# Point defects in crystals that contain platinum: distance to the site's neighbours, density of states near the Fermi level and change in volume per atom

The table below lists the distance to the site's neighbours, density of states near the Fermi level and change in volume per atom of 15 point defects in crystals that contain platinum, all of which were calculated with PBEsol in the unnamed plane-wave code.

```
crystal	crystal structure	defect	mean distance to neighbours (Å)	DOS within 0.4 eV of the Fermi level (states/eV per atom)	change in volume (%)
PtSi	Pnma	25% Ag	2.7219	0.31	2.909
Ga3Pt2	P-3m1	11.1% Cd	2.7324	0.26	2.116
Pt2SiGe	Pmc2_1	Sb-doped, cell of 32 atoms	2.7553	0.27	1.831
Co2PdPtSi4	Pm	Zn-doped, cell of 32 atoms	2.5719	0.28	1.378
Ni3PtSi2Ge2	Pm	8.33% Cu	2.6208	0.32	0.693
Al2Cu3Pt5	C2/m	Au-doped, cell of 30 atoms	2.7166	0.48	0.602
CoNiPt2	Cmmm	25% Fe	2.6416	1.22	0.510
CuPt7	Fm-3m	Au-doped, cell of 32 atoms	2.7654	1.14	0.444
Ga7Pt3	Im-3m	Ge-doped, cell of 40 atoms	2.5815	0.23	0.093
Ni2Pt2SiGe3	Pm	Zn-doped, cell of 32 atoms	2.6227	0.34	-0.125
AgPt3	Cu3Au type	8.33% Ga	2.7699	0.81	-0.198
MnPt7	Fm-3m	Co-doped, cell of 32 atoms	2.7418	1.17	-0.368
MnPt	P4/mmm	Co-doped, cell of 32 atoms	2.6813	0.66	-0.515
Mn2PtRuP2	Pmn2_1	25% Co	2.2860	0.51	-0.867
CoPt	P4/mmm	25% Ir	2.6260	1.29	-1.126
```

At 2.909 %, the change in volume per atom of PtSi with 25% Ag is the largest in the table, whereas CoPt with 25% Ir has the smallest change in volume per atom, with -1.126 %. The change in volume per atom and the density of states near the Fermi level appear to be inversely linked, since a larger change in volume per atom generally comes with a lower density of states near the Fermi level in this set. One exception can be seen when comparing CoNiPt2 with 25% Fe with Mn2PtRuP2 with 25% Co. Although CoNiPt2 with 25% Fe has the larger change in volume per atom (0.510 % against -0.867 %), its density of states near the Fermi level of 1.22 states/eV per atom is higher than that of Mn2PtRuP2 with 25% Co, which is 0.51 states/eV per atom.